The table below lists the formation energy, lattice parameter a and Debye temperature of 7 crystals of space group I4/mmm that contain silicon, calculated with PBEsol in VASP 6.6.1. No calculation is needed for the mean atomic mass, which is determined by the formula.

```
crystal   formation energy (eV/atom)  mean atomic mass (u)  a (Å)  elastic Debye temperature (K)
CrSi2                         -0.483                    36   3.05                            857
MoSi2                         -0.604                    51   3.19                            757
WSi2                          -0.448                    80   3.20                            619
NbNi2Si2                      -0.658                    53   3.57                            504
ZrNi2Si2                      -0.901                    53   3.73                            515
LuPd2Si2                      -0.944                    89   4.05                            317
LuOs2Si2                      -0.696                   122   4.11                            342
```

Across the table, Debye temperature and lattice parameter a tend to move in opposite directions: where the Debye temperature is higher, the lattice parameter a is mostly smaller. One case against the tendency: ZrNi2Si2, with a higher Debye temperature than NbNi2Si2 (515 K against 504 K), has a lattice parameter a of 3.73 Å, which is larger than the 3.57 Å of NbNi2Si2. The Debye temperature falls steadily along CrSi2 857 K, MoSi2 757 K, WSi2 619 K, where a single element is replaced by the next one down its group.